The table below lists the calculated density, volume per atom and formation energy of 10 crystals that contain magnesium, obtained with SevenNet-l3i5 in SevenNet. Keep in mind that the mean atomic mass follows from the formula alone.

```
crystal,structure,density (g/cm³),volume per atom (Å³),formation energy (eV/atom),mean atomic mass (u)
MgGe2TeO6,Fm-3m,5.5,11.896,-1.10,39
Mg3Cd2O5,I4/mmm,5.4,11.542,-1.91,38
La3Mg,Cu3Au type,5.4,33.697,-0.05,110
Mg2Zn3O5,C2/m,5.4,9.990,-1.86,32
MgZn3O4,R3m,4.8,12.352,-1.73,36
MgGe2O5,Cmcm,4.7,11.062,-1.87,31
Mg2HfTiO6,P4mm,4.6,13.528,-2.81,37
Mg3Cd2Te3Se2,Cm,4.3,32.306,-0.81,84
Mg3HgTeS3,Cm,3.9,26.483,-0.97,62
Mg3CuS4,P-6m2,2.7,20.262,-1.01,33
```

Of all entries, La3Mg shows the highest formation energy (−0.05 eV/atom), while Mg2HfTiO6 shows the lowest (−2.81 eV/atom). As a rule, though not without exceptions, a larger volume per atom goes together with a higher formation energy in this table. Compare Mg2HfTiO6 with Mg2Zn3O5. With 13.528 Å³ against 9.990 Å³, Mg2HfTiO6 has the larger volume per atom, and still its formation energy is lower: −2.81 eV/atom against −1.86 eV/atom. Among the crystals, 6 contain oxygen. Their mean formation energy is −1.88 eV/atom, while that of the others is −0.71 eV/atom.